Below are 13 silicon-doped crystals with their change in volume per atom, distance to the site's neighbours and substitution energy, each calculated with r2SCAN+D3(BJ) using the unnamed code.

| crystal | crystal structure | defect | change in volume (%) | mean distance to neighbours (Å) | substitution energy (eV) |
|---|---|---|---|---|---|
| AsPO4 | Pnma | Si-doped, cell of 48 atoms | 1.2 | 1.62 | 0.932 |
| AlInO3 | P6_3/mmc | Si-doped, cell of 30 atoms | 0.7 | 1.76 | 3.203 |
| Ti8C5 | R-3m | Si-doped, cell of 26 atoms | 3.7 | 2.30 | 3.972 |
| AlGaPN | R3m | Si-doped, cell of 28 atoms | 0.3 | 2.31 | 2.737 |
| GaInAs2 | R3m | Si-doped, cell of 28 atoms | 0.4 | 2.43 | 1.631 |
| HfC | rock salt | Si-doped, cell of 54 atoms | 1.7 | 2.47 | 3.316 |
| AlP | NiAs type | Si-doped, cell of 48 atoms | 0.6 | 2.55 | 2.163 |
| TaNbP2 | Imm2 | Si-doped, cell of 36 atoms | 0.3 | 2.56 | 1.700 |
| YScInN3 | I4mm | Si-doped, cell of 30 atoms | 6.2 | 2.59 | 4.568 |
| YN | rock salt | Si-doped, cell of 54 atoms | 2.3 | 2.63 | 6.574 |
| Sb2Te2Se | R-3m | Si-doped, cell of 35 atoms | -2.3 | 2.67 | 2.029 |
| As2Te3 | R-3m | Si-doped, cell of 35 atoms | -0.7 | 2.81 | 0.306 |
| Ti2GaC | P6_3/mmc | Si-doped, cell of 32 atoms | -0.7 | 2.90 | -0.211 |

The change in volume per atom ranges from -2.3 % for Si-doped Sb2Te2Se to 6.2 % for Si-doped YScInN3. Change in volume per atom and substitution energy mostly rise together here. Compare Si-doped AsPO4 and Si-doped AlGaPN: the change in volume per atom is 1.2 % against 0.3 %, the substitution energy 0.932 eV against 2.737 eV, so Si-doped AsPO4 combines a larger change in volume per atom with a substitution energy that is lower. The defects are neutral, and their energies are for atoms exchanged with the pure elements.